**Table of shear modulus, mean nearest-neighbour distance, bulk modulus and formation energy for crystals that contain oxygen**

Here are 13 crystals that contain oxygen with their shear modulus, mean nearest-neighbour distance, bulk modulus and formation energy. The values come from MACE-MPA-0 calculations run in MACE.

```
crystal       structure  shear modulus (GPa)  mean nearest-neighbour distance (Å)  bulk modulus (GPa)  formation energy (eV/atom)
SiSn3O8             R-3               113.56                               1.9166              233.31                     -1.8836
SiGe2SnO8            Pm               127.36                               1.8802              212.22                     -1.9769
AlGaB2O6            R32               111.55                               1.5056              198.23                     -2.5717
BaSrHfRuO6        F-43m                80.32                               2.1999              167.07                     -2.7162
Sr2HfRuO6        P4/mmm                78.27                               2.1899              163.27                     -2.7084
ZrRuPb2O6         Fm-3m                54.15                               2.1879              161.71                     -1.8455
Y2TaNbO8           Pnc2                51.69                               1.9961              158.94                     -3.1759
ZrGeO4             P2/c                31.11                               1.9317              157.50                     -2.5604
AlInO3               R3                75.17                               1.9661              139.73                     -2.3151
Y2ScCu3O6          C2/m                38.91                               1.9425              117.95                     -2.4890
Mg2ZnCd2CuO6         Cm                28.43                               2.0216              103.26                     -1.6172
SrCuSO             Cmcm                28.03                               2.1589               53.86                     -1.4128
SiGeS3O              P1                16.41                               1.9277               25.35                     -0.8799
```

- There is a rough trend. A higher shear modulus usually comes with a higher bulk modulus.
- Compare AlInO3 and Y2TaNbO8: AlInO3 has a shear modulus of 75.17 GPa and Y2TaNbO8 one of 51.69 GPa, so AlInO3 has the higher shear modulus. Its bulk modulus is lower, though: 139.73 GPa for AlInO3, 158.94 GPa for Y2TaNbO8.
- Of all the crystals here, SiGeS3O has the lowest shear modulus, 16.41 GPa, and SiGe2SnO8 the highest, 127.36 GPa.

Calculations like these don't tell us whether all of these crystals can actually be made. Some of them exist only on paper.